### Calculated formation energy and volume per atom for crystals of space group Pmn2_1

For 10 crystals of space group Pmn2_1 I calculated the formation energy and volume per atom with PBEsol, using VASP. The results are in the table below.

| crystal | formation energy (eV/atom) | volume per atom (Å³) |
|---|---|---|
| LaYV2O6 | −3.04 | 11.39 |
| TiSnO4 | −2.44 | 11.28 |
| AuAsF4 | −1.35 | 15.41 |
| Mn2CoNiP2 | −0.68 | 10.88 |
| TiPtGe2 | −0.54 | 16.25 |
| Al2AsP | −0.50 | 21.65 |
| AgGaS2 | −0.43 | 21.20 |
| Ru2SiGe | −0.42 | 13.88 |
| Hg2TeS | −0.13 | 29.76 |
| GeSn2C | 0.54 | 21.36 |

Volume per atom ranges from 10.88 Å³ for Mn2CoNiP2 up to 29.76 Å³ for Hg2TeS. Sorting by formation energy puts the crystals roughly, but not exactly, in order of rising volume per atom. One case against the trend: for Mn2CoNiP2 the formation energy is −0.68 eV/atom and the volume per atom is 10.88 Å³, for LaYV2O6 the formation energy is −3.04 eV/atom and the volume per atom is 11.39 Å³. The higher formation energy here comes with the smaller volume per atom.